We calculated the formation energy, density of states near the Fermi level and density of 7 crystals of three elements with PBE in VASP, and the table collects the results. The mean atomic mass was obtained from the chemical formula rather than from the calculations.

```
crystal   structure  mean atomic mass (u)  formation energy (eV/atom)  DOS within 0.2 eV of the Fermi level (states/eV per atom)  density (g/cm³)
Ti2NbRu3     P4/mmm                 81.97                      −0.553                                                        0.6            9.040
RuWO5          Amm2                 52.13                      −1.581                                                        0.3            6.564
Zr2AlN     P6_3/mmc                 55.86                      −1.119                                                        0.4            5.616
GeSn8C         Imm2                103.43                       0.349                                                        0.2            5.598
Al3InCu2       Fmm2                 53.81                      −0.063                                                        0.4            5.481
Mg2Sn3O5        R3m                 48.47                      −1.569                                                        0.2            4.878
Al2CS          R-3m                 24.51                      −0.396                                                        0.0            3.330
```

Ti2NbRu3 has the highest density of states near the Fermi level in the table, 0.6 states/eV per atom, and Al2CS the lowest, 0.0 states/eV per atom. A higher density of states near the Fermi level tends to go with a higher density in this table. For Al3InCu2 and RuWO5, the density of states near the Fermi level is 0.4 states/eV per atom and 0.3 states/eV per atom, and the density is 5.481 g/cm³ and 6.564 g/cm³. Here the crystal with the higher density of states near the Fermi level has the lower density, against the tendency.